**Table of distance to the site's neighbours and change in volume per atom for point defects in crystals that contain indium**

Using the unnamed code and rVV10, we obtained the distance to the site's neighbours and change in volume per atom of 6 point defects in crystals that contain indium, listed in the table that follows.

| crystal | crystal structure | defect | mean distance to neighbours (Å) | change in volume (%) |
|---|---|---|---|---|
| InSe | R3m | Sr-doped, cell of 28 atoms | 3.010 | 2.83 |
| In3Te4 | R-3m | Zn-doped, cell of 28 atoms | 2.977 | -1.69 |
| InBi3Se6 | Cm | Ge-doped, cell of 30 atoms | 2.917 | -1.37 |
| GaInSeS | P-6m2 | 12.5% Pb | 2.817 | 2.94 |
| In3Se4 | R-3m | S-doped, cell of 28 atoms | 2.602 | -0.74 |
| Ga3InSe4 | P3m1 | Si-doped, cell of 32 atoms | 2.422 | -0.95 |

Knowing the change in volume per atom of a crystal in this set says little about its distance to the site's neighbours. GaInSeS with 12.5% Pb has the largest change in volume per atom in the table, at 2.94 %, and Zn-doped In3Te4 has the smallest change in volume per atom, at -1.69 %.